# Calculated density and volume per atom of crystals of space group I4mm

For 10 crystals of space group I4mm, we calculated the density and volume per atom with PBEsol as implemented in VASP. Unlike the other columns, the mean atomic mass was not calculated but taken from the formula.

```
crystal       mean atomic mass (u)  density (g/cm³)  volume per atom (Å³)
LuInRh2Bi                   140.92             10.4                22.542
ZrHfZn6                      82.75              8.7                15.784
Ba3HfSnO7                    68.43              7.3                15.538
SrRhSnO4                     53.32              6.8                13.106
Zr3HfSi4O4                   52.37              6.7                12.931
Sc4GaIn2N7                   41.23              6.0                11.413
Sr3TiMoO7                    43.22              5.5                12.987
AlInO2                       43.45              4.8                15.011
Na4Zn4Sb2AsP                 58.57              4.5                21.480
NbMoO5                       38.41              3.5                18.103
```

There is a tendency for the density to be higher where the mean atomic mass is higher. Na4Zn4Sb2AsP and Sc4GaIn2N7 run against this tendency. Na4Zn4Sb2AsP has the higher mean atomic mass of the two (58.57 u against 41.23 u), yet its density is lower (4.5 g/cm³ against 6.0 g/cm³).

The comparison of Na4Zn4Sb2AsP and Sc4GaIn2N7 shows that atomic mass alone does not set the density. Na4Zn4Sb2AsP has the heavier atoms but also the larger volume per atom, at 21.480 Å³ against 11.413 Å³. Since density is mean atomic mass over volume per atom, the difference in volume decides the outcome. LuInRh2Bi shows the highest density, 10.4 g/cm³. At the other end, NbMoO5 has the lowest density, 3.5 g/cm³.